### Crystals that contain cobalt: computed net spin moment per atom and volume per atom

The following net spin moment per atom and volume per atom of 13 crystals that contain cobalt were calculated with VASP at the PBEsol level. Values of mean atomic mass come from the chemical formula rather than from the calculations.

| crystal | structure | net moment per atom (μB) | mean atomic mass (u) | volume per atom (Å³) |
|---|---|---|---|---|
| ZnCr4CoO8 | F-43m | 1.071 | 32.88 | 10.217 |
| TiCo2SnO6 | R3 | 0.600 | 38.04 | 10.566 |
| CoNiB | Ima2 | 0.103 | 42.81 | 8.380 |
| MgCd2CoO4 | Cm | 0.000 | 46.51 | 13.772 |
| Fe3Co | Cmmm | 2.220 | 56.62 | 10.940 |
| Fe2CoNi2 | R-3m | 1.542 | 57.60 | 10.694 |
| Fe2CoNi4Pd | Pmma | 1.286 | 63.98 | 11.198 |
| MgMnCo2Ag2 | P2_1/m | 0.824 | 68.81 | 13.890 |
| Co3Ni8Pt | C2/m | 0.877 | 70.12 | 10.851 |
| FeCo6Pt | Fm-3m | 1.606 | 75.57 | 11.205 |
| TiCo8W3 | P-4m2 | 0.167 | 89.24 | 11.630 |
| Ta3NbCo8 | P3m1 | 0.039 | 92.27 | 12.178 |
| La2CoCuSb4 | P-4m2 | 0.099 | 110.92 | 23.778 |

La2CoCuSb4 has the largest volume per atom in the table (23.778 Å³), and CoNiB has the smallest volume per atom (8.380 Å³). In general, the volume per atom is larger where the mean atomic mass is higher. Compare Co3Ni8Pt with MgCd2CoO4: the mean atomic mass is 70.12 u against 46.51 u, while the volume per atom is 10.851 Å³ against 13.772 Å³, so the volume per atom of Co3Ni8Pt is smaller despite its higher mean atomic mass.